We calculated density, mean nearest-neighbour distance, density of states near the Fermi level and Fermi velocity for 9 crystals of the Cu3Au type with PW91, using SIESTA 5.4.2, and put the results in the table below.

```
crystal  density (g/cm³)  mean nearest-neighbour distance (Å)  DOS within 0.2 eV of the Fermi level (states/eV per atom)  mean Fermi velocity (×10⁵ m/s)
ZrIr3              17.58                                 2.81                                                        0.7                            5.02
MnPt3              17.45                                 2.78                                                        0.8                            4.16
HfRh3              13.13                                 2.79                                                        0.9                            4.21
NbRh3              11.25                                 2.76                                                        0.6                            5.04
ZrRu3              10.52                                 2.80                                                        1.1                            4.51
MnPd3              10.26                                 2.78                                                        0.9                            3.54
FeCo3               8.67                                 2.51                                                        1.0                            3.20
MnNi3               8.47                                 2.52                                                        0.9                            2.87
MnZn3               7.82                                 2.66                                                        0.5                            5.34
```

Of all the crystals listed, ZrIr3 comes out with the largest mean nearest-neighbour distance, 2.81 Å, while FeCo3 has the smallest, 2.51 Å. In most cases, a crystal with a higher density also has a larger mean nearest-neighbour distance. It doesn't hold for MnPt3 compared with ZrRu3. Its density is higher (17.45 g/cm³ against 10.52 g/cm³), yet its mean nearest-neighbour distance, at 2.78 Å, is smaller than that of ZrRu3, at 2.80 Å.